The table below gives the effective electron mass, band gap and effective hole mass of 12 crystals of three elements, which I calculated with WC in FLEUR. I took the structures from an earlier relaxation at the PBEsol level. I did not calculate the mean atomic mass. It follows from the chemical formula.

```json
[
  {"crystal": "SrPbSe2", "structure": "R-3m", "electron mass (mₑ)": 0.2, "band gap (eV)": 1.4, "mean atomic mass (u)": 113.2, "hole mass (mₑ)": 0.32},
  {"crystal": "CaPbSe2", "structure": "R-3m", "electron mass (mₑ)": 0.2, "band gap (eV)": 1.3, "mean atomic mass (u)": 101.3, "hole mass (mₑ)": 0.27},
  {"crystal": "NbCu3Se4", "structure": "P-43m", "electron mass (mₑ)": 1.1, "band gap (eV)": 1.3, "mean atomic mass (u)": 74.9, "hole mass (mₑ)": 0.58},
  {"crystal": "CsInO2", "structure": "P6_3/mmc", "electron mass (mₑ)": 0.3, "band gap (eV)": 2.1, "mean atomic mass (u)": 69.9, "hole mass (mₑ)": 0.84},
  {"crystal": "VCu3Se4", "structure": "P-43m", "electron mass (mₑ)": 1.5, "band gap (eV)": 0.8, "mean atomic mass (u)": 69.7, "hole mass (mₑ)": 0.57},
  {"crystal": "HfZnO3", "structure": "R32", "electron mass (mₑ)": 0.4, "band gap (eV)": 3.3, "mean atomic mass (u)": 58.4, "hole mass (mₑ)": 1.76},
  {"crystal": "HfSiC2", "structure": "P6_3mc", "electron mass (mₑ)": 0.3, "band gap (eV)": 1.0, "mean atomic mass (u)": 57.6, "hole mass (mₑ)": 0.36},
  {"crystal": "Ba2RuH6", "structure": "Fm-3m", "electron mass (mₑ)": 1.1, "band gap (eV)": 1.8, "mean atomic mass (u)": 42.4, "hole mass (mₑ)": 4.74},
  {"crystal": "KNbO2", "structure": "P6_3/mmc", "electron mass (mₑ)": 0.7, "band gap (eV)": 1.2, "mean atomic mass (u)": 41.0, "hole mass (mₑ)": 0.53},
  {"crystal": "Sc5InN6", "structure": "P2/m", "electron mass (mₑ)": 0.3, "band gap (eV)": 0.5, "mean atomic mass (u)": 35.3, "hole mass (mₑ)": 0.44},
  {"crystal": "ScAlN2", "structure": "P4/mmm", "electron mass (mₑ)": 0.2, "band gap (eV)": 0.6, "mean atomic mass (u)": 25.0, "hole mass (mₑ)": 0.27},
  {"crystal": "TiSiO4", "structure": "I4_1md", "electron mass (mₑ)": 1.9, "band gap (eV)": 1.6, "mean atomic mass (u)": 23.3, "hole mass (mₑ)": 1.56}
]
```

I see a general tendency for effective electron mass and effective hole mass to increase together. VCu3Se4 and HfZnO3 go against this: VCu3Se4 has the larger effective electron mass of the two (1.5 mₑ against 0.4 mₑ), yet its effective hole mass is smaller (0.57 mₑ against 1.76 mₑ).